### Calculated distance to the site's neighbours, substitution energy and change in volume per atom for boron-doped crystals that contain carbon

Using Quantum ESPRESSO 7.5 with PBE, we calculated the distance to the site's neighbours, substitution energy and change in volume per atom for 8 boron-doped crystals that contain carbon. The table shows what came out.

```
crystal	crystal structure	defect	mean distance to neighbours (Å)	substitution energy (eV)	change in volume (%)
Si5C	P3m1	B-doped, cell of 24 atoms	2.007	-0.570	-4.96
TaC	I4/mmm	B-doped, −1.6% biaxial strain in the (001) plane, cell of 32 atoms	2.226	0.228	0.31
Nb2AlC	R-3m	B-doped, cell of 28 atoms	2.214	0.281	0.50
TiNbC2	R-3m	B-doped, cell of 28 atoms	2.243	0.466	0.66
NbMoCN	P6_3mc	B-doped, cell of 32 atoms	2.247	0.529	0.66
Ti2C	R-3m	B-doped, cell of 36 atoms	2.170	1.173	0.59
SiC	Imm2	B-doped, +2.25% biaxial strain in the (110) plane, cell of 32 atoms	1.968	1.912	0.49
TiSi4C5	R3m	B-doped, cell of 40 atoms	1.986	1.924	1.13
```

- Of the crystals in the table, B-doped TiSi4C5 has the highest substitution energy, at 1.924 eV, and B-doped Si5C has the lowest substitution energy, at −0.570 eV.
- As a rule of thumb for this table, the substitution energy is higher in crystals whose change in volume per atom is larger.
- Not every pair fits. B-doped TiNbC2 has a change in volume per atom of 0.66 % and B-doped SiC one of 0.49 %, so the change in volume per atom of B-doped TiNbC2 is larger, but the substitution energy of B-doped TiNbC2 is lower: 0.466 eV, compared with 1.912 eV for B-doped SiC.

Each defect is neutral, and its energy is computed for atoms exchanged with the pure elements.